### Band gaps calculated for crystals that contain magnesium

The values in the table were obtained from PBE0 calculations in the unnamed code and cover the band gaps of 9 crystals that contain magnesium. The crystal structures had been relaxed beforehand with r2SCAN. The mean atomic mass in the table was not a result of the calculations but followed from the formula of each crystal.

```
crystal,band gap (eV),mean atomic mass (u)
MgBe3O4 (I-42m),8.46,14
CaMgSi2O6 (C2/c),7.76,22
Mg3AlGaO6 (R3m),5.55,24
Li2MgZrO4 (I-4m2),5.47,24
MgZnO2 (C2/m),4.60,30
MgZnO2 (R-3m),4.84,30
Mg4ZnCdO6 (Pm),4.86,31
Mg2SnO4 (Imma),5.20,33
MgCdHg3S5 (Imm2),1.98,90
```

A higher mean atomic mass tended to go with a smaller band gap in this set. The tendency did not hold for Mg2SnO4 and MgZnO2 (C2/m). Although the mean atomic mass of Mg2SnO4 was higher (33 u, compared with 30 u), its band gap came out larger (5.20 eV, compared with 4.60 eV).